# Crystals of space group Fm-3m that contain fluorine, with calculated minimum direct gaps

This entry gives minimum direct gaps for 8 crystals of space group Fm-3m that contain fluorine. The values come from r2SCAN calculations in VASP 6.6.1. The crystal structures come from an earlier relaxation with PBE. The column for mean atomic mass is not computed. It is taken from the chemical formula.

```
crystal    minimum direct gap (eV)  mean atomic mass (u)
K2SiF6                       8.124                 24.47
MgZrF6                       7.422                 28.69
HfZnF6                       7.483                 44.73
Cs2LiInF6                    6.118                 50.16
Cs2NaInF6                    6.140                 51.76
Cs2KInF6                     6.287                 53.37
Cs2RbInF6                    6.214                 58.01
Tl3BiF6                      2.981                 93.61
```

Minimum direct gap ranges from 2.981 eV for Tl3BiF6 to 8.124 eV for K2SiF6. The mean atomic mass mostly runs against the minimum direct gap. A larger minimum direct gap tends to mean a lower mean atomic mass. Compare Cs2KInF6 with Cs2LiInF6. Cs2KInF6 has the larger minimum direct gap (6.287 eV against 6.118 eV), but its mean atomic mass is higher (53.37 u against 50.16 u). Makeability is not shown here. Some entries are crystals that exist only on paper.